Calculated values of the density and lattice parameter a are presented for 9 crystals of space group I4_1md that contain oxygen. The calculations were carried out with GPAW at the r2SCAN level.

```
crystal	density (g/cm³)	a (Å)
TiSiO4	4.23	6.197
TaAlO4	7.27	6.476
IrWO4	11.04	6.484
RhSbO4	7.14	6.553
SiPbO4	7.60	6.560
TaVO4	7.38	6.622
TaRhO4	8.52	6.690
NbRhO4	6.39	6.702
ScTaO4	6.76	6.729
```

The largest lattice parameter a in the table belongs to ScTaO4 (6.729 Å), and the smallest to TiSiO4 (6.197 Å). For the crystals listed, knowledge of the density gives little indication of the lattice parameter a.